Computed electron affinity and minimum direct gap of films with (100) faces

Calculations with PW91 in VASP 6.6.1 gave electron affinity and minimum direct gap for 9 films with (100) faces. The table collects the results. The crystal structures had been relaxed beforehand with PBE.

| crystal | crystal structure | film | electron affinity (eV) | minimum direct gap (eV) |
|---|---|---|---|---|
| Na3HF2(100) | C2/m | 10.0 Å | 1.039 | 3.61 |
| MgSiN2(100) | Pna2_1 | 10.6 Å | 2.682 | 2.23 |
| Sc5AlN6(100) | C2/m | 6.7 Å | 2.841 | 0.47 |
| HfO2(100) | Pca2_1 | 7.9 Å | 3.054 | 4.07 |
| Cs2Se3(100) | Cmc2_1 | 12.2 Å | 3.564 | 0.90 |
| Pb3SeS2(100) | C2/m | 12.9 Å | 3.641 | 1.01 |
| LaTi2TaO8(100) | I-4m2 | 3.5 Å | 4.153 | 2.83 |
| Pb5Te2Se3(100) | C2/m | 6.5 Å | 4.251 | 0.58 |
| SiGeO4(100) | Cmmm | 12.3 Å | 5.529 | 2.57 |

No clear link between the electron affinity and the minimum direct gap appears in these data.